Calculated density, transverse speed of sound and Poisson's ratio of crystals of four elements

This table lists 8 crystals of four elements with their density, transverse speed of sound and Poisson's ratio. All values were calculated with PET-MAD-S 1.6 in UPET 0.3.1.

\begin{tabular}{lrrr}
\hline
crystal & density (g/cm³) & transverse speed of sound (km/s) & Poisson's ratio \\
\hline
Ga2BSbP2 (P1) & 4.85 & 3.6 & 0.21 \\
Na2Mg2SbAs (Pccm) & 3.23 & 2.3 & 0.26 \\
AlGa2Au3Te6 (Cm) & 6.85 & 1.5 & 0.36 \\
Na4Ag2SbAs (Amm2) & 4.28 & 1.9 & 0.25 \\
InAuPd2Sn (P3m1) & 10.99 & 1.6 & 0.38 \\
Sc3Ga4InN8 (P1) & 5.12 & 3.5 & 0.32 \\
Si3GeSn2N8 (R3m) & 5.95 & 5.1 & 0.23 \\
TaWCN (R3m) & 15.08 & 2.5 & 0.35 \\
\hline
\end{tabular}

- Crystals with a higher transverse speed of sound mostly have a lower Poisson's ratio, though not every pair follows this.
- Not every pair follows this. Sc3Ga4InN8 has a higher transverse speed of sound than Na4Ag2SbAs, 3.5 km/s against 1.9 km/s, yet its Poisson's ratio is higher: 0.32 against 0.25.
- For the crystals that contain antimony, 3 in number, the mean Poisson's ratio is 0.24. The rest come to 0.33.
- At the top end of the Poisson's ratio range stands InAuPd2Sn with 0.38. The bottom end is Ga2BSbP2 with 0.21.